**A table of calculated formation energy and band gap for crystals that contain zinc**

Calculations with PBE in Quantum ESPRESSO 7.5 gave the formation energy and band gap for 21 crystals that contain zinc, which are tabulated below. Values of the mean atomic mass were taken from the formula of each crystal rather than from the calculations.

| crystal | formation energy (eV/atom) | band gap (eV) | mean atomic mass (u) |
|---|---|---|---|
| Li2ZnO2 (P2_1/c) | −1.60 | 2.4 | 22.25 |
| Mg2Zn3O5 (I-4m2) | −1.89 | 1.6 | 32.47 |
| ZnCoO2 (P3m1) | −0.99 | 0.0 | 39.08 |
| ZnCoO2 (R-3m) | −0.89 | 0.0 | 39.08 |
| Ca2Zn2CdO5 (R3m) | −1.82 | 1.0 | 40.33 |
| HfZn2SiO6 (R3) | −2.30 | 3.3 | 43.33 |
| MgZnRh4O8 (F-43m) | −1.08 | 0.8 | 44.95 |
| MgZn7S8 (P3m1) | −0.89 | 2.2 | 46.15 |
| LiYZn6P5 (I4mm) | −0.29 | 0.0 | 49.46 |
| ZnNi3B (Pm-3m) | −0.15 | 0.0 | 50.45 |
| La2ZnO4 (Cmce) | −2.75 | 2.2 | 58.17 |
| VZn3 (Cu3Au type) | −0.04 | 0.0 | 61.77 |
| Ba2ZnOsO6 (Fm-3m) | −1.90 | 0.0 | 62.63 |
| CaZnPt3O8 (R3m) | −1.06 | 1.4 | 62.98 |
| Zn4CdTeS4 (R3m) | −0.65 | 0.0 | 62.98 |
| Nb3ZnNi (I4mm) | −0.08 | 0.0 | 80.56 |
| Mg2ZnCdAgAu (P-6m2) | −0.24 | 0.0 | 88.54 |
| Zn3Cd4HgSe8 (Cm) | −0.58 | 0.4 | 92.38 |
| ZnBeCdTe3 (P3m1) | −0.36 | 1.1 | 94.93 |
| ZnNi3Pt2 (C2/m) | −0.17 | 0.0 | 105.27 |
| ZnGaHgSb2 (P2/m) | 0.14 | 0.0 | 115.84 |

Across the table, the band gap mostly decreased where the formation energy increased. The tendency did not hold for ZnBeCdTe3 compared with Ba2ZnOsO6: with a higher formation energy (−0.36 eV/atom against −1.90 eV/atom), ZnBeCdTe3 had a larger band gap, 1.1 eV against 0.0 eV. MgZn7S8 and Ca2Zn2CdO5 formed a further exception: the formation energy of MgZn7S8 was higher (−0.89 eV/atom against −1.82 eV/atom), whereas its band gap was larger (2.2 eV against 1.0 eV). Among these crystals, the formation energy was highest for ZnGaHgSb2, with 0.14 eV/atom, and lowest for La2ZnO4, with −2.75 eV/atom.